## Formation energy, mean nearest-neighbour distance and density of crystals of space group P-6m2

Each row of the table is one of 20 crystals of space group P-6m2, and the columns give its formation energy, mean nearest-neighbour distance and density. The numbers were calculated in SIESTA 5.4.2 with PW91.

```
crystal,formation energy (eV/atom),mean nearest-neighbour distance (Å),density (g/cm³)
K10IN3,-0.012,2.909,1.799
Na3BrCl2,-1.979,2.887,2.480
Sr2Cd5Pt5,-0.531,2.873,11.062
Sr2Cd5Pd5,-0.497,2.870,8.119
Zr2V,0.250,2.851,6.451
InCu2Ag3,0.152,2.760,9.308
TaInSe2,-0.652,2.738,7.545
CaCdAsCl,-1.172,2.733,3.718
Ti2V,0.086,2.642,5.087
AlInAs2,-0.080,2.612,4.637
Cu6PtRh,-0.012,2.597,11.078
La2BeAs2Te,-0.880,2.587,4.600
Ir4SiGe,-0.155,2.542,16.668
Co2PI,0.048,2.432,7.030
VCo2MoP4,-0.628,2.315,6.131
ZrHfN2,-1.951,2.286,10.290
ZrNbN2,-1.646,2.243,7.685
ZrRuN2,-0.434,2.236,8.114
Ge2SnC,0.519,2.203,5.566
MgSiN2,0.301,1.886,2.465
```

Ge2SnC has the highest formation energy in the table, at 0.519 eV/atom. The lowest formation energy belongs to Na3BrCl2, at -1.979 eV/atom. We see no clear connection between the mean nearest-neighbour distance and the formation energy of these crystals. With mean nearest-neighbour distances of 2.243 Å and 2.203 Å, ZrNbN2 and Ge2SnC are nearly alike in this respect. Their formation energies, however, are -1.646 eV/atom and 0.519 eV/atom.